### Crystals that contain iron: calculated net spin moment per atom, density of states near the Fermi level and degree of spin polarisation near the Fermi level

The table gives the net spin moment per atom, density of states near the Fermi level and degree of spin polarisation near the Fermi level calculated for 10 crystals that contain iron. The calculations were performed with FLEUR at the PBEsol level. The values of the mean atomic mass follow from the formula of each crystal and are not computed quantities.

```
crystal            mean atomic mass (u)  net moment per atom (μB)  DOS within 0.2 eV of the Fermi level (states/eV per atom)  degree of spin polarisation (%)
FeCoB2 (Pmc2_1)                      34                       0.3                                                      0.581                             62.8
SrFeNO2 (P4/mmm)                     38                       0.4                                                      0.419                             11.9
MnGaFeAs (P2_1)                      64                       0.8                                                      0.661                             55.7
MnFeB2 (P2_1/m)                      33                       0.8                                                      0.514                             52.6
Fe3Ge2 (P-6m2)                       63                       1.0                                                      0.782                             23.5
FeCoPt2 (Pmmm)                      126                       1.4                                                      1.008                             59.0
Mn3Fe4Co (C2/m)                      56                       1.7                                                      1.012                             48.4
GaFe3Co4 (P4/mmm)                    59                       1.8                                                      0.549                             35.5
Fe2CoPt (Cmmm)                       91                       1.8                                                      0.916                             50.4
Fe3Co4Pd (Pm)                        64                       1.9                                                      0.855                             62.0
```

Of all entries, Mn3Fe4Co shows the highest density of states near the Fermi level (1.012 states/eV per atom) and SrFeNO2 the lowest (0.419 states/eV per atom). In most cases, the mean atomic mass is higher where the density of states near the Fermi level is higher.

Contrary to this tendency, Mn3Fe4Co has a higher density of states near the Fermi level than MnGaFeAs (1.012 states/eV per atom against 0.661 states/eV per atom), while its mean atomic mass is lower (56 u against 64 u). Nearly the same density of states near the Fermi level is calculated for FeCoPt2 (1.008 states/eV per atom) and Mn3Fe4Co (1.012 states/eV per atom), while the values of the mean atomic mass, 126 u and 56 u, are clearly different.